For 17 films with (11-20) faces that contain silver, the surface energy and mean nearest-neighbour distance were calculated with PET-MAD-S 1.6, using UPET 0.3.1. The table collects the results.

\begin{tabular}{lrrrr}
\hline
crystal & crystal structure & film & surface energy (J/m²) & mean nearest-neighbour distance (Å) \\
\hline
AlAgTe2(11-20) & P3m1 & 6.6 Å & 0.17 & 2.606 \\
LiAgCl2(11-20) & R-3m & 3.7 Å & 0.22 & 2.329 \\
AgInTe2(11-20) & R3m & 7.0 Å & 0.24 & 2.740 \\
Na3Ag2Cl5(11-20) & R-3m & 4.0 Å & 0.25 & 2.626 \\
AgSnSe2(11-20) & R-3m & 4.1 Å & 0.33 & 2.578 \\
GaAgBrN(11-20) & R3m & 6.7 Å & 0.44 & 2.117 \\
InAg(11-20) & P3m1 & 6.5 Å & 0.52 & 2.793 \\
Al3CuAg(11-20) & P3m1 & 4.3 Å & 0.98 & 2.560 \\
AgAu2(11-20) & P-3m1 & 5.8 Å & 1.06 & 2.758 \\
AlAg(11-20) & R-3m & 8.8 Å & 1.07 & 2.731 \\
Ag(11-20) & P6\_3/mmc & 5.7 Å & 1.08 & 2.804 \\
Al6Ag(11-20) & R-3 & 11.3 Å & 1.09 & 2.757 \\
AgAu(11-20) & R-3m & 4.3 Å & 1.10 & 2.831 \\
Y2CoAgSb2(11-20) & R3m & 9.1 Å & 1.11 & 2.684 \\
AlCuAg(11-20) & R3m & 5.7 Å & 1.19 & 2.505 \\
AlAgO2(11-20) & R-3m & 5.8 Å & 1.29 & 1.865 \\
CoAgO2(11-20) & R-3m & 7.1 Å & 1.72 & 1.911 \\
\hline
\end{tabular}

The mean nearest-neighbour distance does not follow the surface energy in any clear way within this set. Of all entries, AgAu(11-20) shows the largest mean nearest-neighbour distance and AlAgO2(11-20) the smallest mean nearest-neighbour distance.